**Calculated bulk modulus, shear modulus and volume per atom of crystals of three elements**

In this experiment the bulk modulus, shear modulus and volume per atom of 11 crystals of three elements were computed with MACE-MPA-0, and MACE was used for all runs. The table collects the results.

```
crystal	bulk modulus (GPa)	shear modulus (GPa)	volume per atom (Å³)
Nb3Co2Cu (P4/mmm)	163	44.91	14.571
Ta3NbC4 (C2/c)	372	207.52	11.252
Au2PbO4 (I4_1/a)	66	32.59	14.601
In3AgAu (C2)	46	7.02	23.654
MnFe4Co3 (P4/mmm)	172	92.94	11.589
Co3Ni3N2 (P312)	190	66.00	9.517
ZrNb3O8 (Pmmm)	214	66.31	12.519
PdPtSi2 (Pmn2_1)	165	64.80	14.953
MgBi2O6 (Cmmm)	114	51.14	13.589
HfWSi4 (Amm2)	141	52.75	15.049
TiPdSi2 (Pmc2_1)	73	25.26	14.644
```

In the volume per atom column, the top value is found for In3AgAu and the bottom value for Co3Ni3N2, 23.654 Å³ and 9.517 Å³ respectively. In most pairs of crystals, the one with the higher bulk modulus has the smaller volume per atom. Compare PdPtSi2 with MgBi2O6: although PdPtSi2 has the higher bulk modulus, 165 GPa as opposed to 114 GPa, its volume per atom (14.953 Å³) is larger than that of MgBi2O6 (13.589 Å³). Likewise, the bulk modulus of HfWSi4 is higher than that of Au2PbO4, with 141 GPa against 66 GPa, while the volume per atom of HfWSi4 is larger, at 15.049 Å³ against 14.601 Å³. Splitting the table into the 3 crystals that contain cobalt and the rest gives mean volume per atom values of 11.892 Å³ and 15.033 Å³.